## Crystals of space group R-3m: mean nearest-neighbour distances

Listed below are 14 crystals of space group R-3m with their mean nearest-neighbour distances. These are calculated values, obtained with PET-OMAD-S in UPET. Unlike the other columns, the mean atomic mass is taken from the formula rather than from the calculations.

```
crystal,mean atomic mass (u),mean nearest-neighbour distance (Å)
Ru3W,122,2.63
Li3In2,50,2.82
TiNbN2,42,2.13
Mg3ZnO4,25,2.11
AuPd3,129,2.75
AuPd4,125,2.74
NbW,138,2.78
TaNbCN,75,2.18
ZnAlGa,54,2.57
Pb5Se2S3,129,2.98
ZrSn3Te8,122,2.91
TiTaN2,64,2.14
TiVN2,32,2.06
AlInBi2,140,2.98
```

Crystals with a higher mean atomic mass tend, on the whole, to have a larger mean nearest-neighbour distance as well. This does not hold for Ru3W and Li3In2. The mean atomic mass of Ru3W is higher, at 122 u against 50 u, but its mean nearest-neighbour distance is smaller, at 2.63 Å against 2.82 Å.

Comparing AuPd3 with ZrSn3Te8 gives a further counterexample: the mean atomic mass is 129 u for AuPd3 and 122 u for ZrSn3Te8, whereas the mean nearest-neighbour distance is 2.75 Å for AuPd3 and 2.91 Å for ZrSn3Te8, so the mean nearest-neighbour distance of AuPd3 is smaller despite its higher mean atomic mass. For TiVN2 2.06 Å, TiNbN2 2.13 Å, TiTaN2 2.14 Å, in which one element is replaced by the next one down its group, the mean nearest-neighbour distance rises each time.